## Table of minimum direct gaps for crystals of space group P3m1

Here 11 crystals of space group P3m1 are listed with minimum direct gaps. These values were calculated in GPAW 26.7.0 with MS2. The structures used here come from an earlier relaxation with PBEsol. The mean atomic mass is taken from the formula, not from the calculations.

| crystal | minimum direct gap (eV) | mean atomic mass (u) |
|---|---|---|
| AlIn3Sb4 | 0.390 | 107 |
| In3AsP2 | 0.591 | 80 |
| AlGa2InAs4 | 0.335 | 73 |
| AlIn3P4 | 1.578 | 62 |
| Ga3AsP2 | 1.775 | 58 |
| SiGe | 0.998 | 50 |
| LuAlO3 | 2.890 | 50 |
| LaAlO3 | 2.962 | 43 |
| Al3AsP2 | 2.864 | 36 |
| Si4SnC5 | 2.634 | 29 |
| B3AsP2 | 3.144 | 28 |

A higher mean atomic mass mostly goes with a smaller minimum direct gap. This is a tendency, not a strict rule. Compare LuAlO3 with Si4SnC5. The mean atomic mass of LuAlO3 is higher: 50 u against 29 u. The minimum direct gap of LuAlO3 is larger: 2.890 eV against 2.634 eV. The mean minimum direct gap is 0.724 eV for crystals that contain indium. There are 4 of them. The remaining crystals average 2.467 eV.